### Gap between filled and empty levels and maximum atomic spin moment across point defects in crystals that contain selenium

For 8 point defects in crystals that contain selenium, the gap between filled and empty levels and maximum atomic spin moment were calculated with PBE+D3(BJ) using CP2K, and the results are collected below. Before these calculations, all structures had been relaxed with PBEsol.

| crystal | crystal structure | defect | gap between filled and empty levels (eV) | max. spin moment of an atom (μB) |
|---|---|---|---|---|
| CdSeO3 | Pnma | 12.5% Sb | 0.460 | 0.42 |
| SrLi4Se2I2 | P4/mmm | Te-doped, cell of 36 atoms | 0.214 | 0.69 |
| Al2Se3 | Cc | As-doped, cell of 30 atoms | 0.193 | 0.80 |
| ZnSe2 | Pa-3 | Br-doped, cell of 24 atoms | 0.101 | 0.65 |
| GeAsSe | – | As-on-Ge antisite (site 1 of 2), sheet, cell of 24 atoms | 0.100 | 0.20 |
| Zn2SeS | P-4m2 | Zn-on-S antisite, cell of 32 atoms | 0.074 | 0.63 |
| Si4SeN4O | Cm | N vacancy (site 2 of 2), cell of 29 atoms | 0.026 | 0.38 |
| Na3SbSe4 | I-43m | P-doped, cell of 32 atoms | 0.000 | 0.68 |

Knowing the maximum atomic spin moment of a crystal in this table tells you little about its gap between filled and empty levels. As-doped Al2Se3 has the largest maximum atomic spin moment in the table, at 0.80 μB, and the As-on-Ge antisite in GeAsSe the smallest, at 0.20 μB.